Calculated Debye temperature and longitudinal speed of sound for crystals of four elements

We calculated Debye temperature and longitudinal speed of sound for 11 crystals of four elements with MACE-MPA-0, using MACE, and put the results in the table below. Just to be clear, the mean atomic mass comes from the formula, not from the calculations.

| crystal | structure | mean atomic mass (u) | elastic Debye temperature (K) | longitudinal speed of sound (km/s) |
|---|---|---|---|---|
| RuOs3GeSn3 | P1 | 138 | 305.67 | 4.43 |
| TaNb5Co4Cu2 | I4/mmm | 84 | 299.57 | 4.82 |
| HfTaNb2C4 | Cmmm | 74 | 640.27 | 7.54 |
| MnFePdSi | F-43m | 61 | 354.40 | 5.24 |
| Zn2SiSnN4 | Pc | 42 | 528.25 | 6.71 |
| HfTi2NbO8 | P2 | 41 | 370.75 | 6.13 |
| TiCrSiN | R3m | 35 | 528.76 | 6.68 |
| CaMgZnN2 | P2/c | 32 | 582.46 | 7.09 |
| ScAl2InO6 | Cm | 31 | 527.14 | 7.14 |
| B6As2PN3 | P31m | 24 | 724.20 | 8.68 |
| NaLi7B4O10 | P1 | 12 | 548.09 | 6.35 |

Roughly speaking, crystals with a higher Debye temperature tend to have a higher longitudinal speed of sound too. One exception is NaLi7B4O10 against ScAl2InO6: NaLi7B4O10 has the higher Debye temperature (548.09 K versus 527.14 K), but its longitudinal speed of sound is lower, 6.35 km/s versus 7.14 km/s. Of the crystals listed, 4 contain nitrogen. Their longitudinal speed of sound averages 7.29 km/s, against 5.95 km/s for the remaining ones.